# Minimum direct gap, lattice parameter c and density of crystals of space group P-4m2 that contain phosphorus

The table below lists the minimum direct gap, lattice parameter c and density of 7 crystals of space group P-4m2 that contain phosphorus, all calculated with rSCAN in VASP 6.6.1.

| crystal | minimum direct gap (eV) | c (Å) | density (g/cm³) |
|---|---|---|---|
| CdSnP2 | 0.30 | 6.010 | 4.784 |
| In2AsP | 0.50 | 5.999 | 5.149 |
| GaInP2 | 1.34 | 5.715 | 4.479 |
| InBP2 | 0.69 | 5.557 | 4.378 |
| GaAlP2 | 1.98 | 5.450 | 3.237 |
| AlBP2 | 1.04 | 5.206 | 2.622 |
| GaBP2 | 0.99 | 5.141 | 3.791 |

Crystals with a higher density mostly have a larger lattice parameter c as well. In2AsP and CdSnP2 go against this. Although In2AsP has the higher density of the two, 5.149 g/cm³ against 4.784 g/cm³, its lattice parameter c is smaller, 5.999 Å against 6.010 Å. Replacing one element by heavier members of its group, AlBP2 2.622 g/cm³, GaBP2 3.791 g/cm³, InBP2 4.378 g/cm³, raises the density each time.